## Calculated net spin moment per atom, density of states near the Fermi level and degree of spin polarisation near the Fermi level for crystals that contain platinum

The table below lists the net spin moment per atom, density of states near the Fermi level and degree of spin polarisation near the Fermi level of 10 crystals that contain platinum, calculated with LDA in FLEUR. The structures were not relaxed in these runs. They had been relaxed earlier with r2SCAN.

| crystal | structure | net moment per atom (μB) | DOS within 0.2 eV of the Fermi level (states/eV per atom) | degree of spin polarisation (%) |
|---|---|---|---|---|
| Al2Ni2Cu3Pt3 | Pm | 0.06 | 0.8 | 23 |
| NbCo2Pt | Heusler | 0.16 | 1.5 | 51 |
| VPtSi | half-Heusler | 0.32 | 0.9 | 83 |
| NiPt2Rh | P3m1 | 0.38 | 1.9 | 18 |
| Fe2NiPt5 | I4/mmm | 1.08 | 1.2 | 54 |
| FeNiPt2 | P4/mmm | 1.13 | 1.0 | 56 |
| MnCoPtGe | F-43m | 1.26 | 1.1 | 50 |
| FeCoNiPt | P4mm | 1.39 | 1.1 | 69 |
| Fe2NiPt | Pmmm | 1.58 | 0.7 | 39 |
| Fe3Pt | Cu3Au type | 2.02 | 1.3 | 35 |

The density of states near the Fermi level and the degree of spin polarisation near the Fermi level appeared unrelated for this set.